The table lists the change in volume per atom and substitution energy of 20 point defects in crystals that contain antimony, all calculated with PET-MAD-S 1.6 in UPET.

| crystal | crystal structure | defect | change in volume (%) | substitution energy (eV) |
|---|---|---|---|---|
| In7Sb3As4 | C2 | Sn-doped, cell of 28 atoms | 0.5 | 0.547 |
| LiLaSb2 | P4/nmm | Ba-doped, cell of 32 atoms | 1.8 | 0.832 |
| In3Sb2P | P3m1 | Mg-doped, cell of 24 atoms | -0.8 | -0.074 |
| Al2SbAs | P-4m2 | Si-doped, cell of 32 atoms | -0.5 | 1.090 |
| Al3Ga3Sb2P4 | Pmm2 | As-doped, cell of 24 atoms | -1.9 | -0.572 |
| In2SbP | R3m | S-doped, cell of 28 atoms | -1.8 | -0.877 |
| Au5Sb | R32 | Si-doped, cell of 24 atoms | -0.3 | 0.051 |
| TaCd2SbAs4 | Pmm2 | S-doped, cell of 32 atoms | -1.6 | -0.871 |
| AlGaIn2Sb4 | P3m1 | Hg-doped, cell of 32 atoms | -0.4 | 0.814 |
| Al6SbAs4P | P3m1 | Si-doped, cell of 48 atoms | 0.1 | 2.061 |
| CdAgSb | half-Heusler | S-doped, cell of 24 atoms | -1.2 | -0.158 |
| MgNi2Sb | Heusler | Pb-doped, cell of 32 atoms | 0.8 | 0.824 |
| Ga2InSb3 | P3m1 | S-doped, cell of 24 atoms | -1.0 | 0.142 |
| Ga2SbAs | R3m | Si-doped, cell of 28 atoms | -0.6 | 0.942 |
| Al5GaSb2P4 | Cm | Ge-doped, cell of 24 atoms | -2.1 | 0.739 |
| InSb | zinc blende | As-doped, cell of 32 atoms | -1.3 | -0.151 |
| La6Bi3SbAs2 | C2/m | P-doped, cell of 36 atoms | -1.5 | -0.682 |
| AlGa3SbAs3 | Amm2 | Cd-doped, cell of 32 atoms | 1.0 | 0.800 |
| In2SbAs | R3m | Ge-doped, cell of 28 atoms | -1.6 | 0.792 |
| Nb3Sb | Pm-3n | Ge-doped, cell of 32 atoms | -0.8 | 0.138 |

- Crystals with a larger change in volume per atom tend to have a higher substitution energy as well.
- S-doped CdAgSb and Ge-doped Al5GaSb2P4 run against this trend: S-doped CdAgSb has the larger change in volume per atom (-1.2 % against -2.1 %), yet its substitution energy is lower, -0.158 eV against 0.739 eV.
- Ba-doped LiLaSb2 has the largest change in volume per atom in the table, 1.8 %, and Ge-doped Al5GaSb2P4 the smallest, -2.1 %.

The defect energies refer to neutral defects, with atoms exchanged with the pure elements.